We ran r2SCAN calculations in the unnamed code for 7 crystals that contain potassium. The table shows the resulting minimum direct gap and mean nearest-neighbour distance.

```
crystal            minimum direct gap (eV)  mean nearest-neighbour distance (Å)
KNbO3 (C2/m)                         4.149                                 2.09
KHf2BiO6 (I-42m)                     2.895                                 2.18
KScSn2O6 (P4/mmm)                    2.796                                 2.15
KNa2LiO2 (I4mm)                      2.500                                 2.12
KAgSiO3 (C2/c)                       2.112                                 1.89
KScTi2O6 (Fm-3m)                     1.517                                 2.08
K2TaVO6 (Fm-3m)                      0.965                                 2.07
```

Crystals with a larger mean nearest-neighbour distance mostly have a larger minimum direct gap as well. An example against the trend: KScSn2O6 has a mean nearest-neighbour distance of 2.15 Å, KNbO3 one of 2.09 Å. The minimum direct gap of KScSn2O6 is 2.796 eV, which is smaller than 4.149 eV for KNbO3. KNbO3 and KScTi2O6 have nearly the same mean nearest-neighbour distance, 2.09 Å and 2.08 Å. Their minimum direct gap differs clearly: 4.149 eV against 1.517 eV. The largest minimum direct gap in the table belongs to KNbO3, at 4.149 eV. The smallest belongs to K2TaVO6, at 0.965 eV.